## Computed work function and density of states near the Fermi level of films with (100) faces

Gathered in the table are 20 films with (100) faces, together with their work function and density of states near the Fermi level as calculated with VASP using r2SCAN. Before these calculations, all structures were relaxed using PBEsol.

| crystal | crystal structure | film | work function (eV) | DOS within 0.2 eV of the Fermi level (states/eV per atom) |
|---|---|---|---|---|
| RuMoGe2(100) | P2_1 | 9.8 Å | 4.6 | 0.7 |
| TiGe2(100) | Fddd | 6.2 Å | 4.1 | 0.7 |
| NiSi(100) | Pmmn | 7.4 Å | 4.9 | 0.4 |
| ReMo2(100) | Fmmm | 6.2 Å | 4.0 | 0.6 |
| ZrHfTi4N6(100) | C2/m | 9.2 Å | 3.2 | 0.3 |
| Mo2AsP(100) | Pmn2_1 | 4.9 Å | 4.6 | 0.5 |
| RbHg2(100) | Imma | 8.0 Å | 2.6 | 0.5 |
| MgAg3(100) | I4/mmm | 8.1 Å | 4.0 | 0.3 |
| La2Sb2PTe(100) | – | 9 Å, P at the surface | 4.4 | 0.6 |
| FeNi(100) | Pmmn | 3.8 Å | 3.9 | 0.8 |
| ZrAl3(100) | I4/mmm | 10.0 Å | 4.3 | 0.4 |
| TaWMo(100) | Fmm2 | 4.8 Å | 4.0 | 1.3 |
| Si3GeC2(100) | Imm2 | 4.8 Å | 5.3 | 0.5 |
| RuAsN(100) | Pmn2_1 | 7.1 Å | 4.4 | 0.5 |
| Co2NiSi6(100) | I4/mmm | 7.5 Å | 5.1 | 0.5 |
| V3B4(100) | Immm | 7.4 Å | 4.6 | 0.4 |
| Zr5CN4(100) | C2/m | 9.3 Å | 3.7 | 0.3 |
| Y3Au2(100) | P4/mbm | 12.1 Å | 3.5 | 1.1 |
| IrWO4(100) | Cmmm | 13.1 Å | 5.9 | 0.4 |
| Ta2WMo2(100) | C2/m | 13.0 Å | 4.0 | 0.7 |

The work function spans the range from 2.6 eV for RbHg2(100) to 5.9 eV for IrWO4(100). The work functions do not follow the densities of states near the Fermi level in any recognisable way across these crystals.